### Bulk modulus, Young's modulus and Debye temperature of crystals that contain silicon

The table below lists the bulk modulus, Young's modulus and Debye temperature of 17 crystals that contain silicon, all calculated with MACE-MPA-0 in MACE.

```
crystal,bulk modulus (GPa),Young's modulus (GPa),elastic Debye temperature (K)
TiWSi4 (Cmmm),212,356,628.47
Zn4SiGe3N8 (P1),176,247,612.68
Ti2Mo2Si5Ge3 (Amm2),157,288,593.97
TaSi3C4 (P-43m),152,206,554.05
Mn3Co2NiSi6 (Cmmm),150,198,533.20
Co8Si7Ge (Cm),177,215,521.23
Zr2SiSnO8 (I-4m2),192,170,509.11
Si18GeSn (Cm),83,114,484.37
TiTaSiC (P4/mmm),174,249,481.34
Ni4Si3Ge (Pm),157,183,471.24
Ta2Si3C5 (R3m),160,148,410.17
CaHfSi2 (Amm2),95,153,398.77
Co2RuSi6 (P-3m1),173,97,362.71
Hf2Co3Si3Ge (Amm2),163,150,343.87
Si6GeSn4C (Pc),59,60,264.72
Co5Pt3SiGe3 (P3m1),187,91,235.77
SiGeSn2 (P2_1/m),52,50,213.59
```

The Debye temperature ranges from 213.59 K for SiGeSn2 up to 628.47 K for TiWSi4. In most cases, a crystal whose Young's modulus is higher also has a higher Debye temperature.

Not every pair follows this. The Debye temperature of TiTaSiC (481.34 K) is lower than that of Mn3Co2NiSi6 (533.20 K), even though TiTaSiC has a higher Young's modulus, 249 GPa against 198 GPa. Averaged over the 3 crystals that contain titanium, the Debye temperature is 567.93 K, compared with 422.53 K for the remaining crystals.